**Change in volume per atom and distance to the site's neighbours of point defects in crystals that contain germanium**

These 8 point defects in crystals that contain germanium are listed with their change in volume per atom and distance to the site's neighbours, which we calculated with PBEsol in GPAW 26.7.0.

```
crystal	crystal structure	defect	change in volume (%)	mean distance to neighbours (Å)
Si3Ge2SnC2	P3m1	In-doped, cell of 32 atoms	-0.3	2.235
Si2Ge2SnC	P3m1	12.5% Ga	0.4	2.390
Si3Ge7	R3m	Ga-doped, cell of 30 atoms	0.4	2.444
RuGe	CsCl type	Pd-doped, cell of 32 atoms	0.8	2.659
Si3Ge2C	I-4m2	16.7% Al	1.0	2.398
Si5Ge3	Pm	Sb-doped, cell of 32 atoms	1.2	2.593
Si3Ge5	Cm	16.7% Sb	4.0	2.611
GeO2	Pbcn	25% Ag	6.4	2.050
```

Sorting by change in volume per atom does not put the distance to the site's neighbours in any recognisable order. Looking at change in volume per atom, the range runs from -0.3 % for In-doped Si3Ge2SnC2 up to 6.4 % for GeO2 with 25% Ag.